# Data brief on crystals that contain silicon: minimum direct gaps

For 15 crystals that contain silicon, I give the minimum direct gaps below. These are calculated values, obtained with PBE as implemented in VASP. The crystal structures were relaxed beforehand with PBEsol. The mean atomic mass needs no calculation. It is fixed by the formula.

```json
[
  {"crystal": "SiO2", "structure": "C222_1", "minimum direct gap (eV)": 5.63, "mean atomic mass (u)": 20.03},
  {"crystal": "Si3CO8", "structure": "C2", "minimum direct gap (eV)": 5.95, "mean atomic mass (u)": 18.69},
  {"crystal": "Sc2SiGeO7", "structure": "Cm", "minimum direct gap (eV)": 4.67, "mean atomic mass (u)": 27.51},
  {"crystal": "SiO2", "structure": "P4_32_12", "minimum direct gap (eV)": 5.61, "mean atomic mass (u)": 20.03},
  {"crystal": "ZrHf2SiO8", "structure": "Pmm2", "minimum direct gap (eV)": 1.81, "mean atomic mass (u)": 50.36},
  {"crystal": "BaSc2Si2O8", "structure": "P-3", "minimum direct gap (eV)": 4.78, "mean atomic mass (u)": 31.65},
  {"crystal": "Si3Sn2", "structure": "Cm", "minimum direct gap (eV)": 0.33, "mean atomic mass (u)": 64.33},
  {"crystal": "Y2Si2O7", "structure": "C2/m", "minimum direct gap (eV)": 4.97, "mean atomic mass (u)": 31.45},
  {"crystal": "TiSiO4", "structure": "P-3m1", "minimum direct gap (eV)": 3.34, "mean atomic mass (u)": 23.32},
  {"crystal": "WSiO5", "structure": "I4mm", "minimum direct gap (eV)": 1.74, "mean atomic mass (u)": 41.70},
  {"crystal": "HfTiSi4N8", "structure": "Pm", "minimum direct gap (eV)": 2.23, "mean atomic mass (u)": 32.20},
  {"crystal": "Zr2SiGeO8", "structure": "P3m1", "minimum direct gap (eV)": 3.88, "mean atomic mass (u)": 34.26},
  {"crystal": "Zr2HfSiO8", "structure": "Pm", "minimum direct gap (eV)": 2.83, "mean atomic mass (u)": 43.08},
  {"crystal": "VCoNiSi3", "structure": "R3m", "minimum direct gap (eV)": 0.85, "mean atomic mass (u)": 42.14},
  {"crystal": "Si2Ge3SnN8", "structure": "Imm2", "minimum direct gap (eV)": 2.21, "mean atomic mass (u)": 36.06}
]
```

The minimum direct gap is largest for Si3CO8 and smallest for Si3Sn2, at 5.95 eV and 0.33 eV respectively. As a rule, the mean atomic mass is lower where the minimum direct gap is larger, with some exceptions. I note an exception in BaSc2Si2O8 and TiSiO4. The minimum direct gap is 4.78 eV for BaSc2Si2O8 and 3.34 eV for TiSiO4, and the mean atomic mass is 31.65 u and 23.32 u, so the mean atomic mass of BaSc2Si2O8 is higher. The crystals that contain oxygen, 11 in number, average 4.11 eV in minimum direct gap, while the rest average 1.41 eV.

Whether each crystal here can actually be made is beyond what these calculations show. Some exist only on paper.